**Computed formation energy and mean nearest-neighbour distance of crystals that contain sulfur**

For 11 crystals that contain sulfur, I calculated the formation energy and mean nearest-neighbour distance with PBE+D3 in CP2K 2026.2, and the results are in the table below.

```
crystal	formation energy (eV/atom)	mean nearest-neighbour distance (Å)
BaS2 (C2/c)	-1.5375	2.4646
BaGeSO2 (P4/mmm)	-1.4625	2.3177
SrLiB3S6 (Cc)	-1.0123	1.9711
Zn4Se3S (Cc)	-0.7792	2.3948
GaInS2 (P-6m2)	-0.6731	2.4544
Zn4TeSe2S (P3m1)	-0.6687	2.4371
Zn2Hg2SeS3 (P3m1)	-0.4994	2.4401
Bi3SbTe3Se2S (Cm)	-0.2611	2.9237
Sb6Te4Se3S2 (Cm)	-0.1931	2.8934
Hg2SeS (P3m1)	-0.1904	2.6003
Hg4Te2SeS (Aem2)	-0.1322	2.6671
```

Where the formation energy is higher, the mean nearest-neighbour distance tends to be larger too. Zn4Se3S doesn't follow this. Its formation energy is higher than that of BaS2 (-0.7792 eV/atom against -1.5375 eV/atom), yet its mean nearest-neighbour distance, 2.3948 Å, is smaller than the 2.4646 Å of BaS2.

Likewise, Hg2SeS has a higher formation energy than Bi3SbTe3Se2S, -0.1904 eV/atom against -0.2611 eV/atom, but a smaller mean nearest-neighbour distance, 2.6003 Å against 2.9237 Å. Of all the crystals here, Bi3SbTe3Se2S has the largest mean nearest-neighbour distance (2.9237 Å) and SrLiB3S6 the smallest (1.9711 Å).